## A survey of minimum direct gaps in crystals of two elements

Calculations with PBEsol+SOC in FLEUR supplied the minimum direct gaps for the 7 crystals of two elements listed here. The atomic positions and cell shapes come from a prior relaxation at the r2SCAN level. The mean atomic mass is included for reference. It depends only on the formula and not on any calculation.

```json
[
  {"crystal": "Li3P", "structure": "P6_3/mmc", "mean atomic mass (u)": 13, "minimum direct gap (eV)": 2.1},
  {"crystal": "SnO2", "structure": "P4_2/nmc", "mean atomic mass (u)": 50, "minimum direct gap (eV)": 1.1},
  {"crystal": "Ca2Si", "structure": "antifluorite", "mean atomic mass (u)": 36, "minimum direct gap (eV)": 0.5},
  {"crystal": "Sr2Si", "structure": "antifluorite", "mean atomic mass (u)": 68, "minimum direct gap (eV)": 0.3},
  {"crystal": "SnSe", "structure": "rock salt", "mean atomic mass (u)": 99, "minimum direct gap (eV)": 0.2},
  {"crystal": "SnTe", "structure": "rock salt", "mean atomic mass (u)": 123, "minimum direct gap (eV)": 0.2},
  {"crystal": "SnS", "structure": "rock salt", "mean atomic mass (u)": 75, "minimum direct gap (eV)": 0.2}
]
```

As a rule, though not without exceptions, the mean atomic mass falls as the minimum direct gap rises. The trend fails for SnO2 against Ca2Si: SnO2 leads in minimum direct gap (1.1 eV against 0.5 eV), but its mean atomic mass is higher (50 u against 36 u).